### Computed maximum atomic spin moment and maximum gap near the Fermi level for iron-doped crystals

The maximum atomic spin moment and maximum gap near the Fermi level in this table rest on calculations with r2SCAN in VASP and cover 8 iron-doped crystals. A separate method, PBEsol, supplies the relaxed crystal structures used here.

| crystal | crystal structure | defect | max. spin moment of an atom (μB) | max. gap near the Fermi level (eV) |
|---|---|---|---|---|
| MnO | R-3m | Fe-doped, −3.6% biaxial strain in the (0001) plane, cell of 28 atoms | 4.417 | 1.11 |
| MnMoO4 | P2/c | Fe-doped, cell of 24 atoms | 4.279 | 0.35 |
| Ga3InN4 | P3m1 | Fe-doped, cell of 32 atoms | 3.896 | 0.81 |
| Li2CoCl4 | Cmmm | Fe-doped, cell of 28 atoms | 3.687 | 0.51 |
| Ta2NiO6 | P4_2/mnm | Fe-doped, cell of 36 atoms | 3.680 | 1.19 |
| NiO | R-3m | Fe-doped, cell of 28 atoms | 3.531 | 1.99 |
| MgSe | zinc blende | Fe-doped, cell of 54 atoms | 3.445 | 1.60 |
| MgZnCd2S4 | P3m1 | Fe-doped, cell of 32 atoms | 3.444 | 1.21 |

Fe-doped NiO shows the largest maximum gap near the Fermi level in the table, at 1.99 eV, while Fe-doped MnMoO4 shows the smallest maximum gap near the Fermi level, at 0.35 eV. In most pairs of crystals, the one with the larger maximum atomic spin moment has the smaller maximum gap near the Fermi level. Compared with Fe-doped Li2CoCl4, Fe-doped MnO has a larger maximum atomic spin moment (4.417 μB against 3.687 μB) and still a maximum gap near the Fermi level that is larger (1.11 eV against 0.51 eV). Another exception appears with Fe-doped MgZnCd2S4 and Fe-doped NiO. Although Fe-doped NiO has the larger maximum atomic spin moment, 3.531 μB compared with 3.444 μB for Fe-doped MgZnCd2S4, its maximum gap near the Fermi level of 1.99 eV is larger than that of Fe-doped MgZnCd2S4, which is 1.21 eV. The maximum atomic spin moment hardly differs between Fe-doped Li2CoCl4 and Fe-doped Ta2NiO6, at 3.687 μB and 3.680 μB, while the maximum gap near the Fermi level differs clearly, at 0.51 eV and 1.19 eV.